The table below lists the surface energy and mean nearest-neighbour distance of 13 films that contain tellurium, calculated with MACE-MPA-0 in MACE 0.3.16.

\begin{tabular}{lrrrr}
\hline
crystal & crystal structure & film & surface energy (J/m²) & mean nearest-neighbour distance (Å) \\
\hline
Tl2CdGeTe4(100) & I-42m & 8.3 Å & 0.068 & 2.884 \\
Sn3Te2Se(11-20) & P-3m1 & 4.4 Å & 0.123 & 2.875 \\
GeSb2Te4(10-11) & R-3m & 7.5 Å & 0.157 & 2.842 \\
GaIn2Te3(100) & Immm & 4.3 Å & 0.165 & 2.903 \\
CdTe(110) & zinc blende & 14.0 Å & 0.167 & 2.834 \\
InTe(10-10) & NiAs type & 11.2 Å & 0.168 & 3.094 \\
PbTe(001) & rock salt & 9.6 Å & 0.187 & 3.199 \\
ZnTe(110) & zinc blende & 6.6 Å & 0.212 & 2.636 \\
Bi2TeO2(101) & I4/mmm & 7.6 Å & 0.393 & 2.386 \\
BaTe(110) & rock salt & 12.3 Å & 0.507 & 3.466 \\
SrTe(110) & rock salt & 9.5 Å & 0.580 & 3.247 \\
FeTeS(010) & Pmn2\_1 & 4.9 Å & 0.601 & 2.212 \\
LaSbTe(100) & P4/nmm & 11.1 Å & 0.765 & 3.132 \\
\hline
\end{tabular}

The mean nearest-neighbour distance and the surface energy show no clear relation in this table. Although the mean nearest-neighbour distance of InTe(10-10) (3.094 Å) is close to that of LaSbTe(100) (3.132 Å), their surface energy differs clearly: 0.168 J/m² against 0.765 J/m². Of all entries, BaTe(110) shows the largest mean nearest-neighbour distance and FeTeS(010) the smallest, with values of 3.466 Å and 2.212 Å.